The following table contains the band gap, effective electron mass and formation energy of 13 crystals of space group P1. None of the values are measured. They were obtained from calculations with PBEsol in VASP. Unlike the other columns, the mean atomic mass is not calculated but is fixed by the chemical formula.

```
crystal	band gap (eV)	electron mass (mₑ)	formation energy (eV/atom)	mean atomic mass (u)
Zn10Te3SeS6	1.491	0.1	-0.64	65.40
Mg5ZnHg2Te4S4	0.470	0.1	-0.75	76.67
Al4Cu4TeSe3S4	1.227	0.2	-0.66	53.43
ZnBe2Cd3S6	1.922	0.2	-0.77	51.08
YAl6GaIn4N12	1.593	0.2	-0.88	39.50
MgHgSi2S5O	0.739	0.2	-0.82	45.74
Mg3ZnSi4P8	1.531	0.3	-0.38	31.15
Si6Ge3Sn3N16	2.566	0.3	-0.58	34.52
Li4Al3GaO8	4.454	0.5	-2.62	19.15
K4Se3S3	0.869	0.5	-0.78	48.95
Pd3PtTe2Se2S4	0.777	0.5	-0.28	87.98
Li6Sb2Se5S	1.705	0.6	-0.86	50.86
ZrSiGeSnO8	3.238	0.9	-2.28	36.55
```

The largest band gap in the table belongs to Li4Al3GaO8 (4.454 eV), while Mg5ZnHg2Te4S4 has the smallest (0.470 eV). In general, the band gap is smaller where the mean atomic mass is higher, with some exceptions. A case that does not fit is that of Zn10Te3SeS6 and MgHgSi2S5O. The mean atomic mass is 65.40 u for Zn10Te3SeS6 and 45.74 u for MgHgSi2S5O, and the band gap is 1.491 eV and 0.739 eV, so the crystal with the higher mean atomic mass here has the larger band gap. Of the crystals listed, 8 contain sulfur. Their mean band gap is 1.150 eV, while the mean for all others is 2.676 eV. Band gaps from PBEsol tend to be smaller than measured band gaps.